## Table of crystals that contain aluminium with their computed elastic constant C33 and volume per atom

What you see in the table are the elastic constant C33 and volume per atom of 17 crystals that contain aluminium, calculated with SevenNet-0 using SevenNet.

```
crystal     structure  C33 (GPa)  volume per atom (Å³)
AlB4N5            R3m      786.1                   6.8
Al2RuBiO6          R3      195.9                  10.5
LaYAl2O6       P4/mmm      328.7                  10.7
AlWN2            P3m1      438.8                  11.6
ScAl2GaN4        P3m1      309.8                  11.8
AlIn3O6            R3      212.4                  12.0
Al3InC2O2        P3m1      205.6                  12.8
LaAlPbO4         I4mm      153.0                  13.3
La2YAlO6          R-3      218.9                  13.4
NbAlMoC         P-6m2      218.8                  14.2
Al2PN             R3m      268.9                  14.9
Zr4AlGaC2       P-6m2      185.0                  17.5
Zr10Al3P3       P-62m      126.8                  19.8
AlGaBAs3         P3m1      159.9                  20.0
Al2GaSb2As       P3m1       87.7                  27.8
Al4Bi2SbP        P3m1       83.7                  29.0
AlAuTe2          P3m1       71.8                  31.2
```

The elastic constant C33 spans from 71.8 GPa for AlAuTe2 up to 786.1 GPa for AlB4N5. If you sort by volume per atom, the elastic constant C33 tends to drop as you go along. It is a tendency, not a strict rule. Not every pair fits. For Al2PN the volume per atom is 14.9 Å³ and for Al2RuBiO6 it is 10.5 Å³, so Al2PN is ahead there. Its elastic constant C33, however, is higher: 268.9 GPa for Al2PN, 195.9 GPa for Al2RuBiO6.